Here are the minimum direct gap and lattice parameter c I calculated for 9 crystals with the rutile structure, using r2SCAN+D3(BJ) as implemented in VASP. The mean atomic mass follows from the formula of each crystal and is not one of the calculated results.

```
crystal  minimum direct gap (eV)   c (Å)  mean atomic mass (u)
CS2                         3.16  5.8106                    25
Cs2S                        1.46  5.5612                    99
Na2S                        2.47  4.3965                    26
TeI2                        1.03  4.0940                   127
SeI2                        1.16  3.8890                   111
TeBr2                       1.01  3.8580                    96
TeCl2                       1.11  3.7188                    66
SnO2                        1.81  3.2040                    50
MgF2                        8.18  3.0268                    21
```

The minimum direct gap ranges from 1.01 eV for TeBr2 up to 8.18 eV for MgF2. The mean atomic mass tends to move opposite to the minimum direct gap, in the sense that crystals whose minimum direct gap is larger mostly have a lower mean atomic mass. Not every pair fits, though. Cs2S has a minimum direct gap of 1.46 eV and TeCl2 one of 1.11 eV, so Cs2S is the one with the larger minimum direct gap, and still its mean atomic mass of 99 u is higher than the 66 u of TeCl2. Averaged over the 3 crystals that contain tellurium, the minimum direct gap is 1.05 eV, compared with 3.04 eV for the rest. Take TeCl2 1.11 eV, TeBr2 1.01 eV, TeI2 1.03 eV, where one element moves down its group and the rest stay the same. The minimum direct gap changes direction along the way.